Calculations with SevenNet-l3i5+D3(BJ) in SevenNet give the elastic constant C33 and elastic constant C12 of the 9 crystals of space group I4/mmm shown in the table.

| crystal | C33 (GPa) | C12 (GPa) |
|---|---|---|
| Zr4HfO10 | 455.7 | 227.5 |
| Sc4InN5 | 361.2 | 116.8 |
| Na2La2Si3O10 | 164.6 | 95.9 |
| Li2MgSb2O7 | 111.3 | 68.7 |
| HgI | 97.3 | 18.6 |
| Cd3Br4F2 | 90.0 | 22.8 |
| Na5Cl4F | 70.6 | 24.3 |
| HgCl | 62.5 | 14.5 |
| Cs2SnI4Br2 | 15.4 | 7.7 |

Cs2SnI4Br2 has the lowest elastic constant C12 (7.7 GPa), and Zr4HfO10 the highest (227.5 GPa). Elastic constant C12 and elastic constant C33 tend to rise together, a higher elastic constant C12 mostly going with a higher elastic constant C33.

The tendency does not hold for Na5Cl4F and HgI: the elastic constant C12 of Na5Cl4F is higher (24.3 GPa against 18.6 GPa), while its elastic constant C33 is lower (70.6 GPa against 97.3 GPa). Crystals that contain oxygen, 3 in number, average an elastic constant C12 of 130.7 GPa, the others 34.1 GPa.